This table collects calculated mean nearest-neighbour distance, density and density of states near the Fermi level for 9 crystals of three elements, obtained with vdW-DF3-opt2 in Quantum ESPRESSO 7.5. The mean atomic mass requires no calculation beyond the formula itself.

```
crystal          structure  mean nearest-neighbour distance (Å)  density (g/cm³)  DOS within 0.2 eV of the Fermi level (states/eV per atom)  mean atomic mass (u)
Ta3MoSi2              Fmm2                                2.581             12.3                                                       0.80                   116
HfMoSi                Fmmm                                2.612             10.4                                                       0.74                   101
Ti3Ru2W             P4/mmm                                2.668              9.9                                                       0.60                    88
HfTi3Ge2              I4mm                                2.672              7.7                                                       0.94                    78
KNbSe3    cubic perovskite                                2.751              4.7                                                       0.50                    74
Zr3MoSi2              Fmm2                                2.687              6.7                                                       0.64                    71
Ti3NbGe2              I4mm                                2.627              6.6                                                       0.77                    64
ZrTi3Ge2              I4mm                                2.682              6.2                                                       0.95                    63
KNbS3     cubic perovskite                                2.619              3.3                                                       0.42                    46
```

The highest density in the table belongs to Ta3MoSi2 (12.3 g/cm³), the lowest to KNbS3 (3.3 g/cm³). The density generally follows the mean atomic mass: a higher mean atomic mass mostly comes with a higher density.

Against this tendency, KNbSe3 combines a higher mean atomic mass than Ti3NbGe2 (74 u against 64 u) with a density that is lower (4.7 g/cm³ against 6.6 g/cm³). KNbSe3 is less dense than Ti3NbGe2 even though its atoms are heavier. The reason is the volume per atom: 26.2 Å³ for KNbSe3 against 16.0 Å³ for Ti3NbGe2. Density is mean atomic mass divided by volume per atom, so the extra volume outweighs the extra mass. For the 3 crystals that contain niobium, the mean density comes to 4.9 g/cm³. The remaining crystals average 8.9 g/cm³.